# Table of maximum atomic spin moment and maximum gap near the Fermi level for point defects in crystals that contain nitrogen

This table holds calculated values of the maximum atomic spin moment and maximum gap near the Fermi level for 11 point defects in crystals that contain nitrogen. The calculations were done in SIESTA at the revPBE level. The crystal structures used here had been relaxed beforehand with PBEsol.

| crystal | crystal structure | defect | max. spin moment of an atom (μB) | max. gap near the Fermi level (eV) |
|---|---|---|---|---|
| Si2GeN4 | Pm | C-doped, cell of 28 atoms | 0.70 | 1.95 |
| Si5GeN8 | I-4 | Si vacancy (site 2 of 2), cell of 27 atoms | 0.54 | 2.60 |
| Ge3Sn3N8 | R-3m | Ge vacancy (6-fold site), cell of 27 atoms | 0.54 | 0.22 |
| ScInN2 | P3m1 | N vacancy (next to 1 In and 3 Sc), −1% biaxial strain in the (0001) plane, cell of 35 atoms | 0.15 | 1.57 |
| SiGe2Sn3N8 | Pm | In-doped, cell of 28 atoms | 0.24 | 1.04 |
| Al5GaN6 | P31m | 5.56% C | 0.49 | 3.46 |
| Hf3N2O3 | Cmcm | Nb-doped, cell of 32 atoms | 0.70 | 2.59 |
| V3Ga3N8 | Pm | H interstitial, cell of 29 atoms | 0.50 | 0.70 |
| Si3N4 | P6_3/m | C-doped, cell of 28 atoms | 0.54 | 2.48 |
| GaAl3N4 | P3m1 | Fe-doped, cell of 32 atoms | 3.87 | 0.78 |
| Si2N2O | Cmc2_1 | P-doped, cell of 30 atoms | 0.78 | 3.05 |

We find no clear connection between the maximum atomic spin moment and the maximum gap near the Fermi level in these crystals. Al5GaN6 with 5.56% C has the largest maximum gap near the Fermi level of the table, 3.46 eV. At the other end is the Ge vacancy in Ge3Sn3N8, with 0.22 eV.